Below are 8 crystals that contain selenium with their minimum direct gap and effective hole mass. We computed them with PBEsol, using FLEUR. All crystal structures had been relaxed with PBE+D3(BJ) before these calculations.

```
crystal,structure,minimum direct gap (eV),hole mass (mₑ)
BiAsTeSe2,R3m,0.4,0.16
GaInSeS,R3m,0.4,0.19
InBiTeSe2,R3m,1.1,0.41
HfSnSe3S,P3m1,0.9,0.56
Sc2Se3,R-3m,1.7,0.67
WMoSe2S2,P-6m2,0.7,0.75
WSe2,P6_3/mmc,1.6,0.83
WMoTe2Se2,P3m1,1.2,1.04
```

- Of all crystals here, WMoTe2Se2 has the largest effective hole mass (1.04 mₑ) and BiAsTeSe2 the smallest effective hole mass (0.16 mₑ).
- In most cases, the crystal with the larger minimum direct gap also has the larger effective hole mass.
- The trend fails for InBiTeSe2 and WMoSe2S2. InBiTeSe2 has the larger minimum direct gap of the two, 1.1 eV against 0.7 eV. Still, its effective hole mass is smaller, at 0.41 mₑ against 0.75 mₑ.
- Of the crystals, 3 contain tungsten. Their mean effective hole mass is 0.87 mₑ, against 0.40 mₑ for the others.